## Chlorine-doped crystals: change in volume per atom and density of states near the Fermi level

8 chlorine-doped crystals. Columns: change in volume per atom and density of states near the Fermi level. Values calculated with r2SCAN+D3(BJ), run in the unnamed code.

| crystal | crystal structure | defect | change in volume (%) | DOS within 0.4 eV of the Fermi level (states/eV per atom) |
|---|---|---|---|---|
| TaW3Te2S6 | P3m1 | Cl-doped, cell of 36 atoms | −0.406 | 0.158 |
| Ba3TiTa2O9 | P-3m1 | Cl-doped, cell of 45 atoms | 2.680 | 0.263 |
| TaMoSe2S2 | P-6m2 | Cl-doped, cell of 24 atoms | 0.369 | 0.264 |
| Pt5Te2Se8 | C2/m | Cl-doped, cell of 30 atoms | 0.574 | 0.294 |
| Ta2WMoS8 | Cm | Cl-doped, cell of 24 atoms | −0.132 | 0.308 |
| ZrTiSe4 | P2/m | Cl-doped, cell of 24 atoms | −0.175 | 0.367 |
| HfTaTeSe3 | Pm | Cl-doped, cell of 24 atoms | −0.347 | 0.434 |
| CsOs2O6 | Fd-3m | Cl-doped, cell of 36 atoms | 2.395 | 0.509 |

Range of density of states near the Fermi level: from 0.158 states/eV per atom for Cl-doped TaW3Te2S6 to 0.509 states/eV per atom for Cl-doped CsOs2O6. No clear relation between density of states near the Fermi level and change in volume per atom in this table.